This entry covers 6 zinc vacancies. Their defect formation energy and maximum gap near the Fermi level were calculated with PBEsol, using VASP.

```
crystal     crystal structure                                      defect  defect formation energy (eV)  max. gap near the Fermi level (eV)
ZnGeP2                  I-42d                Zn vacancy, cell of 31 atoms                          2.89                                 1.0
ZnGeAs2                 I-42d                Zn vacancy, cell of 31 atoms                          1.93                                 0.2
MgZnTe2                  P3m1                Zn vacancy, cell of 35 atoms                          2.58                                 1.3
Li4Zn4As3P              P-43m                Zn vacancy, cell of 23 atoms                          2.00                                 0.9
ZnCdGe2O6                  R3                Zn vacancy, cell of 39 atoms                          5.64                                 2.1
MgZn3Te4                I-42m  Zn vacancy (site 2 of 2), cell of 31 atoms                          2.43                                 1.4
```

Of all entries, the Zn vacancy in ZnCdGe2O6 shows the largest maximum gap near the Fermi level (2.1 eV). The smallest maximum gap near the Fermi level belongs to the Zn vacancy in ZnGeAs2 (0.2 eV). A larger maximum gap near the Fermi level usually goes with a higher defect formation energy here. This is a tendency, not a strict rule. The Zn vacancy in MgZn3Te4 has a larger maximum gap near the Fermi level than the Zn vacancy in ZnGeP2, at 1.4 eV against 1.0 eV. Yet its defect formation energy is lower, at 2.43 eV against 2.89 eV. The defects are neutral. Their energies are for atoms exchanged with the pure elements.